We calculate elastic constant C11 and Poisson's ratio for 7 crystals that contain germanium with r2SCAN+D3(BJ), using the unnamed code, and list them below.

```json
[
  {"crystal": "InGeTe3 (P-31m)", "C11 (GPa)": 78, "Poisson's ratio": 0.256},
  {"crystal": "MgGeN2 (P3m1)", "C11 (GPa)": 276, "Poisson's ratio": 0.273},
  {"crystal": "MgGeO3 (R-3)", "C11 (GPa)": 390, "Poisson's ratio": 0.259},
  {"crystal": "GaGeTe3 (P-31m)", "C11 (GPa)": 86, "Poisson's ratio": 0.279},
  {"crystal": "GeSnSe2S2 (P3m1)", "C11 (GPa)": 128, "Poisson's ratio": 0.251},
  {"crystal": "GeS2 (P4_2/nmc)", "C11 (GPa)": 156, "Poisson's ratio": 0.261},
  {"crystal": "GeSeS (P3m1)", "C11 (GPa)": 151, "Poisson's ratio": 0.241}
]
```

The elastic constant C11 is highest for MgGeO3, at 390 GPa, and lowest for InGeTe3, at 78 GPa. Sorted by elastic constant C11, the crystals show no clear pattern in Poisson's ratio.